Calculated band gap, lattice parameter a and density for crystals of space group Ama2 that contain selenium

The following band gap, lattice parameter a and density of 8 crystals of space group Ama2 that contain selenium were calculated with VASP 6.6.1 at the PBE level.

\begin{tabular}{lrrr}
\hline
crystal & band gap (eV) & a (Å) & density (g/cm³) \\
\hline
BaHgGeSe4 & 1.36 & 11.53 & 5.5 \\
GaInAg2Se4 & 0.00 & 8.55 & 5.4 \\
BaCu2SnSe4 & 0.41 & 11.23 & 5.3 \\
KVCu2Se4 & 0.83 & 7.74 & 4.3 \\
KNbCu2Se4 & 1.45 & 7.84 & 4.4 \\
In2CdSe4 & 0.53 & 8.49 & 5.1 \\
In2CdTe2Se2 & 0.20 & 8.69 & 5.3 \\
SrCu2SnSe4 & 0.32 & 11.12 & 5.2 \\
\hline
\end{tabular}

A larger lattice parameter a generally goes with a higher density across these crystals. Compare SrCu2SnSe4 with GaInAg2Se4: the lattice parameter a is 11.12 Å against 8.55 Å, while the density is 5.2 g/cm³ against 5.4 g/cm³, so the density of SrCu2SnSe4 is lower despite its larger lattice parameter a. The lattice parameter a ranges from 7.74 Å for KVCu2Se4 to 11.53 Å for BaHgGeSe4.